# Elastic constants C44 in a set of crystals that contain silicon

Using MACE 0.3.16 at the MACE-MPA-0 level, I obtained the elastic constants C44 for 11 crystals that contain silicon, as tabulated below. Note on the mass column: these values follow from the formulas and were not computed. The calculations say nothing about whether each of these crystals can be produced, and some have so far only been described on paper.

| crystal | structure | mean atomic mass (u) | C44 (GPa) |
|---|---|---|---|
| Si6Ge5Sn | P3m1 | 54 | 33.90 |
| VCoNiSi3 | R3m | 42 | 62.26 |
| Ti2SiGe | P4/mmm | 49 | 48.78 |
| CoNi2RuSi8 | R-3m | 42 | 44.97 |
| TiZn2SiO6 | R3 | 30 | 93.09 |
| LiTbSi | half-Heusler | 65 | 44.46 |
| Si11C | P3m1 | 27 | 41.56 |
| SiO2 | P3_221 | 20 | 52.40 |
| CoIr2RuSi8 | P4mm | 64 | 49.67 |
| ZrHfTiSiO8 | I-4 | 39 | 22.49 |
| Ti2Pt2SiGe | R3m | 98 | 53.67 |

Sorting the crystals by mean atomic mass reveals no clear pattern in the elastic constant C44. Of all entries, TiZn2SiO6 has the highest elastic constant C44 (93.09 GPa) and ZrHfTiSiO8 the lowest (22.49 GPa).